Computed lattice parameter a and shear modulus across crystals of space group Pm-3m that contain nitrogen

The lattice parameter a and shear modulus of 7 crystals of space group Pm-3m that contain nitrogen were computed in UPET 0.3.1 at the PET-OMAD-S level and are listed here.

```
crystal,a (Å),shear modulus (GPa)
Sc4SeN3,4.75,117.79
Lu3ZrN4,4.62,162.37
Zr3InN4,4.59,115.55
YGa3N4,4.45,123.21
YTi3N4,4.39,165.89
Ti4C3N,4.27,167.40
ScTi3N4,4.26,180.52
```

Of all entries, ScTi3N4 reaches the highest shear modulus (180.52 GPa) and Zr3InN4 the lowest (115.55 GPa). In most pairs, the crystal with the higher shear modulus has the smaller lattice parameter a. The tendency fails for Sc4SeN3 and Zr3InN4. Although Sc4SeN3 has the higher shear modulus, 117.79 GPa against 115.55 GPa, its lattice parameter a of 4.75 Å is larger than the 4.59 Å of Zr3InN4. A mean shear modulus of 171.27 GPa holds for the 3 crystals that contain titanium. The remaining ones average 129.73 GPa.